Calculated mean nearest-neighbour distance and density for crystals of space group P-3m1 that contain bismuth

For 13 crystals of space group P-3m1 that contain bismuth, the mean nearest-neighbour distance and density given below were calculated with PET-OMAD-S using UPET. The mean atomic mass was obtained from the chemical formula rather than from the calculations.

```
crystal    mean atomic mass (u)  mean nearest-neighbour distance (Å)  density (g/cm³)
CaHg2Bi2                 171.84                                3.003              9.7
CaPb2Bi2                 174.49                                3.235              8.4
ZrCu2Bi2                 127.26                                2.708              9.3
Mg3Bi2                    98.17                                2.958              5.9
Cu3Bi2                   121.72                                2.641             10.2
NbBiTe2                  139.27                                2.965              8.7
SrMg2Bi2                 110.84                                3.024              5.9
CsRe2BiO8                 70.19                                1.941              5.3
CaMg2Bi2                 101.33                                2.985              5.7
AlGa2Bi3                 132.23                                2.974              8.7
Ga2InBi3                 146.87                                3.030              9.1
Bi2O3                     93.19                                2.376             10.2
Li3YBi2                   87.95                                2.847              6.7
```

CaPb2Bi2 has the largest mean nearest-neighbour distance in the table, 3.235 Å, and CsRe2BiO8 the smallest, 1.941 Å. Crystals with a higher mean atomic mass mostly have a larger mean nearest-neighbour distance as well. NbBiTe2 and SrMg2Bi2 go against this tendency: NbBiTe2 has the higher mean atomic mass (139.27 u against 110.84 u), yet its mean nearest-neighbour distance, 2.965 Å, is smaller than that of SrMg2Bi2, 3.024 Å. A second case of this kind involves ZrCu2Bi2 and CaMg2Bi2. Here ZrCu2Bi2 has the higher mean atomic mass (127.26 u versus 101.33 u), and still the mean nearest-neighbour distance of ZrCu2Bi2, 2.708 Å, is smaller than that of CaMg2Bi2, 2.985 Å.